## Calculated net spin moment per atom, density of states near the Fermi level and mean nearest-neighbour distance for single layers

Using SIESTA with PBE, we calculated the net spin moment per atom, density of states near the Fermi level and mean nearest-neighbour distance of 13 single layers. The table summarises these values.

```
crystal   net moment per atom (μB)  DOS within 0.2 eV of the Fermi level (states/eV per atom)  mean nearest-neighbour distance (Å)
MnSeS                          1.0                                                      0.222                                2.404
VSn3S8                         0.1                                                      0.337                                2.506
VWTeSe3                        0.1                                                      0.426                                2.583
HfVSe2S2                       0.2                                                      0.452                                2.487
HfVS4                          0.2                                                      0.471                                2.443
HfVSe4                         0.2                                                      0.482                                2.598
VSe2                           0.3                                                      0.489                                2.530
HfVTe4                         0.2                                                      0.559                                2.811
FeCoO4                         0.5                                                      0.581                                1.883
FeClO                          1.6                                                      0.589                                2.122
FeRhO4                         0.4                                                      0.775                                1.915
FeBrCl                         1.3                                                      0.916                                2.530
FeBr2                          1.3                                                      0.989                                2.635
```

- FeBr2 has the highest density of states near the Fermi level of the table, 0.989 states/eV per atom. At the other end is MnSeS, with 0.222 states/eV per atom.
- There is a general tendency for the net spin moment per atom to be larger in crystals whose density of states near the Fermi level is higher.
- An exception appears with HfVTe4 and MnSeS. The net spin moment per atom of HfVTe4 is smaller (0.2 μB, against 1.0 μB for MnSeS), even though HfVTe4 has the higher density of states near the Fermi level (0.559 states/eV per atom, against 0.222 states/eV per atom).
- FeCoO4 and FeClO have nearly the same density of states near the Fermi level (0.581 states/eV per atom and 0.589 states/eV per atom), yet their values of net spin moment per atom differ clearly: 0.5 μB against 1.6 μB.
- If we separate out the 5 crystals that contain iron, their density of states near the Fermi level averages 0.770 states/eV per atom. For the rest, the average is 0.430 states/eV per atom.